**Crystals of space group Pm that contain germanium: lattice parameter b and density of states near the Fermi level**

Here we consider 12 crystals of space group Pm that contain germanium and report their lattice parameter b and density of states near the Fermi level, which were calculated at the PBEsol level with CP2K 2026.2.

```
crystal      b (Å)  DOS within 0.2 eV of the Fermi level (states/eV per atom)
Pt2Ir2SiGe3   3.68                                                       0.16
Co2Pt2SiGe3   3.55                                                       0.22
PdPt3Si2Ge2   3.63                                                       0.25
NiPtSiGe      3.51                                                       0.27
HfTi3Si2Ge2   3.72                                                       0.28
Ni3IrSi3Ge    3.41                                                       0.28
CoPt3Si2Ge2   3.58                                                       0.29
Ni3PtSi2Ge2   3.49                                                       0.30
Hf2Ni2Si3Ge   2.97                                                       0.50
Ti3WSi2Ge2    3.02                                                       0.55
Zr2Ni2Si3Ge   2.95                                                       0.56
Ti2Ni2Si3Ge   2.86                                                       0.57
```

On the whole, the lattice parameter b is smaller where the density of states near the Fermi level is higher, although the trend is not strict. Among the departures from this tendency is HfTi3Si2Ge2. Its density of states near the Fermi level of 0.28 states/eV per atom exceeds the 0.22 states/eV per atom of Co2Pt2SiGe3, whereas its lattice parameter b (3.72 Å) is larger than the 3.55 Å found for Co2Pt2SiGe3.